## Crystals that contain oxygen compared by elastic constant C44, minimum optical phonon frequency and Debye temperature

For 17 crystals that contain oxygen, the following table gives the elastic constant C44, minimum optical phonon frequency and Debye temperature as calculated with PBE in the unnamed code.

```
crystal                    C44 (GPa)  min. optical phonon at Γ (cm⁻¹)  elastic Debye temperature (K)
AlCuO2 (P6_3/mmc)              39.59                            75.66                            614
Ba2NaRuO6 (Fm-3m)              36.67                           -71.32                            366
CsSe2O6 (Fd-3m)                77.61                          -126.25                            543
NaLaSO (P4/nmm)                14.36                            44.16                            297
RuBiO3 (R3c)                   75.90                            73.48                            336
TcO3 (ReO3 type)               68.37                           272.63                            708
Ba2ZrSnO6 (P4/mmm)             86.08                            79.60                            499
CsYWMoO8 (P3m1)                 9.69                            30.81                            206
BaSrGe2O6 (P4/mmm)            136.30                           114.32                            590
La2Al3BiO9 (P-3m1)            106.24                          -115.21                            609
Be3PbO4 (P-62c)                47.67                            24.49                            509
Y2ScAlO6 (R3)                  72.08                           151.87                            563
Ti2ZnGeO6 (R3)                 19.31                            72.86                            382
KBa3Ru2O9 (P6_3/mmc)           26.70                           -62.92                            300
LaClO (P4/nmm)                 27.20                           100.17                            302
CaNbO3 (cubic perovskite)      37.22                           -91.48                            528
Ti2SnPb3O9 (P4mm)              20.92                            25.01                            283
```

The minimum optical phonon frequency ranges from -126.25 cm⁻¹ for CsSe2O6 up to 272.63 cm⁻¹ for TcO3. The Debye temperature does not follow the minimum optical phonon frequency in any obvious way across this set of crystals.

The phonon table uses negative numbers for imaginary frequencies. Any such value shows that this form of the structure is not stable.